## Minimum direct gap, ionisation energy and electron affinity across films that contain thallium

I ran HSE06@PBE calculations in GPAW on 20 films that contain thallium, and the table below collects their minimum direct gap, ionisation energy and electron affinity. The geometries come from an earlier relaxation with PBEsol.

```
crystal          crystal structure                     film  minimum direct gap (eV)  ionisation energy (eV)  electron affinity (eV)
RbTlTe(010)                   Pnma                    5.1 Å                      1.9                     3.2                   1.221
NaTlF2(11-20)                 R-3m                    3.5 Å                      5.3                     6.9                   1.626
KTlBr2(11-20)                P-3m1                    9.0 Å                      4.1                     6.1                   2.094
KTlCl2(10-10)                P-3m1                   15.0 Å                      4.6                     6.8                   2.180
TlBr(110)                rock salt                    9.3 Å                      3.4                     5.9                   2.510
InTlI2(010)                      –  12 Å, Tl at the surface                      2.0                     4.4                   2.636
Rb2Tl3I5(110)                    –  15 Å, Rb at the surface                      2.8                     5.1                   2.744
RbTlO(100)                  P4/nmm                    7.6 Å                      2.1                     4.1                   2.787
K2Tl3I5(110)                     –   15 Å, K at the surface                      2.8                     5.3                   2.937
YTlBr4(010)                   Cmmm                   20.9 Å                      4.3                     7.0                   2.991
InTlSe2(101)                I4/mcm                    5.2 Å                      2.2                     5.1                   3.017
BaTlSiH(11-20)                P3m1                   11.3 Å                      1.0                     4.0                   3.155
Tl3AsSe3(11-20)                R3m                    9.7 Å                      1.6                     5.0                   3.391
TlHgSe(001)                      –   7 Å, Tl at the surface                      1.0                     4.5                   3.531
TlBiTe2(11-20)                R-3m                    9.0 Å                      1.3                     4.7                   3.672
TlI(110)                         –  15 Å, Tl at the surface                      2.2                     5.7                   3.707
In2Tl3I5(110)                    –  15 Å, In at the surface                      1.8                     5.3                   3.908
GaTlTe2(101)                I4/mcm                   10.5 Å                      1.4                     4.9                   3.969
TlBiTeSe(11-20)                R3m                    6.6 Å                      0.8                     4.6                   4.014
InTlS2(11-20)                 R-3m                    7.7 Å                      1.7                     6.0                   4.317
```

As a rule, the ionisation energy is higher where the minimum direct gap is larger, with some exceptions. I note an exception in Rb2Tl3I5(110) and InTlS2(11-20). The minimum direct gap is 2.8 eV for Rb2Tl3I5(110) and 1.7 eV for InTlS2(11-20), and the ionisation energy is 5.1 eV and 6.0 eV, so the ionisation energy of Rb2Tl3I5(110) is lower. The tendency also fails for RbTlTe(010) and TlBiTe2(11-20). I get 1.9 eV and 1.3 eV for the minimum direct gap, so RbTlTe(010) has the larger minimum direct gap, but I get 3.2 eV and 4.7 eV for the ionisation energy, so its ionisation energy is lower. The highest ionisation energy in the table belongs to YTlBr4(010), at 7.0 eV, and the lowest to RbTlTe(010), at 3.2 eV. Mean ionisation energy: 6.3 eV for the 3 crystals that contain bromine, 5.0 eV for all others.